Below are formation energy, density of states near the Fermi level and shear modulus of 7 crystals of two elements. The values come from BLYP calculations run in VASP.

\begin{tabular}{lrrrr}
\hline
crystal & structure & formation energy (eV/atom) & DOS within 0.2 eV of the Fermi level (states/eV per atom) & shear modulus (GPa) \\
\hline
YSe & rock salt & -1.7624 & 0.569 & 26.8 \\
YSe & zinc blende & -1.4989 & 0.673 & 9.2 \\
LaB6 & Pm-3m & -0.5626 & 0.148 & 125.4 \\
YB6 & Pm-3m & -0.4294 & 0.128 & 77.5 \\
LuB6 & Pm-3m & -0.3105 & 0.123 & 59.9 \\
MoB2 & P6/mmm & -0.1593 & 0.549 & 148.8 \\
WB2 & P6/mmm & 0.0552 & 0.548 & 130.5 \\
\hline
\end{tabular}

Shear modulus ranges from 9.2 GPa for YSe (zinc blende) to 148.8 GPa for MoB2. A higher shear modulus generally goes with a higher formation energy, though not in every case. An exception: LaB6 has a higher shear modulus than LuB6 (125.4 GPa, 59.9 GPa), while its formation energy of −0.5626 eV/atom is lower than the −0.3105 eV/atom of LuB6. Mean shear modulus: 37.8 GPa for the 3 crystals that contain yttrium, 116.2 GPa for the rest.